# Crystals of space group P-3m1: maximum atomic spin moment and degree of spin polarisation near the Fermi level

The following table gives the maximum atomic spin moment and degree of spin polarisation near the Fermi level for 9 crystals of space group P-3m1. Every entry is the result of a PBE calculation performed with VASP 6.6.1.

```
crystal   max. spin moment of an atom (μB)  degree of spin polarisation (%)
MnZnSe2                              4.272                             4.03
Sr2ZrVS6                             0.565                            55.23
Al3Co2Ni                             0.525                            18.50
Co3Ni2Pd                             1.738                            71.18
HfV2O6                               1.122                           100.00
Zr2CrCN2                             2.406                            30.83
Ba2ZrVS6                             0.505                            57.58
Eu2O3                                6.053                           100.00
MnCrAs2                              2.847                            11.70
```

Of the crystals in the table, Eu2O3 has the largest maximum atomic spin moment, 6.053 μB, and Ba2ZrVS6 the smallest, 0.505 μB. I can see no clear relation between maximum atomic spin moment and degree of spin polarisation near the Fermi level in this table.